# Calculated electron affinity and band gap, films that contain nitrogen

This table holds electron affinity and band gap of 7 films that contain nitrogen. None of it is measured. I calculated everything with PBE in CP2K. Before computing the values, I relaxed the structures with PBEsol.

```
crystal,crystal structure,film,electron affinity (eV),band gap (eV)
BN(10-10),wurtzite,6.6 Å,1.227,4.576
Ge2N2O(010),Cmc2_1,8.7 Å,4.671,1.860
In3As2N(100),Imm2,4.0 Å,3.649,1.575
Sc3InN4(110),P4/mmm,11.3 Å,3.049,0.883
Y2ScInN4(11-20),R-3m,5.0 Å,2.941,0.339
Sc2InN3(10-10),P-3m1,8.4 Å,3.463,0.248
Al5P3N2(110),–,"10 Å, N at the surface",4.576,0.217
```

Ge2N2O(010) has the largest electron affinity in the table, 4.671 eV. BN(10-10) has the smallest, 1.227 eV. There is no obvious link between the electron affinity and the band gap in these data.